## Elastic constant C11 and elastic constant C12 for crystals that contain magnesium

The table below lists the elastic constant C11 and elastic constant C12 of 11 crystals that contain magnesium, all calculated with SevenNet-0 in SevenNet.

```
crystal         structure  C11 (GPa)  C12 (GPa)
MgZn2SeS2            P3m1       94.2         47
MgHgBi       half-Heusler       47.5         44
MgCu2SiO4           P-3m1      171.3         63
Mg3ZnSi2O8           R-3m      310.1        113
Mg2Zn5CdO8            R3m      177.8         89
MgZnSe2              P3m1       75.3         39
Mg6ZnS7              R-3m      123.3         52
Mg4ZnO5              R-3m      264.1         87
MgZn5Te6               R3       61.4         34
Mg8As4BrCl3          R-3m       67.3         52
Mg2Ni3N              R-3m      223.6        103
```

Crystals with a higher elastic constant C11 mostly have a higher elastic constant C12 as well. A case that runs against it is MgZn2SeS2, whose elastic constant C11 of 94.2 GPa exceeds the 67.3 GPa of Mg8As4BrCl3, while its elastic constant C12 of 47 GPa is lower than the value for Mg8As4BrCl3, 52 GPa. Of the crystals in the table, Mg3ZnSi2O8 has the highest elastic constant C12, 113 GPa, and MgZn5Te6 the lowest, 34 GPa. If we separate the 4 crystals that contain oxygen from the rest, the mean elastic constant C12 is 88 GPa for the first group and 53 GPa for the second.